Films that contain zinc: ionisation energy and band gap

For 13 films that contain zinc we have calculated the ionisation energy and band gap with HSE06@PBE, using GPAW, and the results are collected in the following table. All crystal structures had first been relaxed with LDA, and the calculations were then carried out on those structures.

```
crystal           crystal structure                     film  ionisation energy (eV)  band gap (eV)
LiZnSb(11-20)                P6_3mc                    8.7 Å                    4.22            1.1
ZnSnP2(110)                   I-42d                    7.9 Å                    5.56            1.3
Zn2CdHg2Te5(010)                 Cm                    6.6 Å                    5.45            2.0
Mg3ZnS4(110)                 P4/mmm                   12.7 Å                    5.87            2.4
Mg2ZnO3(100)                 P2_1/m                    5.1 Å                    7.73            2.6
ZnTe(110)               zinc blende                    8.5 Å                    5.59            2.7
Zn2TeSe(11-20)                 P3m1                    6.1 Å                    6.13            2.9
ZnCd2Sn3O9(0001)                  –  15 Å, Zn at the surface                    8.22            3.2
MgZnO2(110)                  P4/mmm                   12.6 Å                    5.81            3.2
Zn2SeS(11-20)                  P3m1                    5.8 Å                    6.66            3.5
Zn4SeS3(11-20)                 P3m1                    9.5 Å                    6.61            3.6
MgZn3O4(11-20)                 P3m1                    4.8 Å                    7.22            3.7
Zn3SeS2(100)                   Imm2                    3.8 Å                    6.70            3.9
```

The band gap is largest for Zn3SeS2(100), where it reaches 3.9 eV, and smallest for LiZnSb(11-20), where it comes to 1.1 eV. The table suggests that the band gap generally follows the ionisation energy: crystals whose ionisation energy is higher mostly have a band gap that is larger too. Looking closely, Mg2ZnO3(100) and Zn4SeS3(11-20) do not fit the pattern. The ionisation energy is 7.73 eV for Mg2ZnO3(100) and 6.61 eV for Zn4SeS3(11-20), while the band gap is 2.6 eV for Mg2ZnO3(100) and 3.6 eV for Zn4SeS3(11-20), so the band gap of Mg2ZnO3(100) is smaller. Another case of this kind is ZnCd2Sn3O9(0001) set beside Zn3SeS2(100): the ionisation energy of ZnCd2Sn3O9(0001) is higher (8.22 eV versus 6.70 eV), whereas its band gap is smaller, 3.2 eV against 3.9 eV for Zn3SeS2(100). A similar ionisation energy does not guarantee a similar band gap. For ZnSnP2(110) and ZnTe(110) the ionisation energy is 5.56 eV and 5.59 eV, but the band gap is 1.3 eV and 2.7 eV. If we separate out the 4 crystals that contain selenium, their mean band gap comes to 3.5 eV, compared with 2.5 eV for the others.